Listed below are 9 point defects in crystals that contain oxygen with their maximum shift of a host atom and outward shift of the neighbours. These are calculated values, obtained with MACE-MPA-0 in MACE.

```
crystal     crystal structure                                               defect  max. shift of a host atom (Å)  mean outward shift of neighbours (Å)
Zn2CdO3                  P3m1  O vacancy (next to 3 Cd and 1 Zn), cell of 23 atoms                          0.290                                 -0.16
LiTaO3                    R3c                  Ta-on-Li antisite, cell of 40 atoms                          0.141                                 -0.04
HfTiO4                 P2_1/m  O vacancy (next to 2 Hf and 1 Ti), cell of 23 atoms                          0.498                                  0.12
CdO               zinc blende                          O vacancy, cell of 31 atoms                          0.202                                 -0.20
Li2CuWMoO8                 P1    Cu-on-Li antisite (site 2 of 2), cell of 26 atoms                          0.065                                 -0.03
ScAl2GaO6                  R3           Al vacancy (site 2 of 2), cell of 39 atoms                          0.250                                  0.21
K2RuMoO6               P4/mmm           O vacancy (next to 2 Ru), cell of 29 atoms                          0.171                                  0.17
SnO2                 P4_2/mnm                         Sn vacancy, cell of 23 atoms                          0.128                                  0.09
SrTiO3       cubic perovskite                         Ti vacancy, cell of 34 atoms                          0.176                                  0.10
```

The largest maximum shift of a host atom belongs to the O vacancy in HfTiO4 (0.498 Å), and the smallest maximum shift of a host atom to the Cu-on-Li antisite in Li2CuWMoO8 (0.065 Å). The outward shift of the neighbours does not follow the maximum shift of a host atom in any clear way here.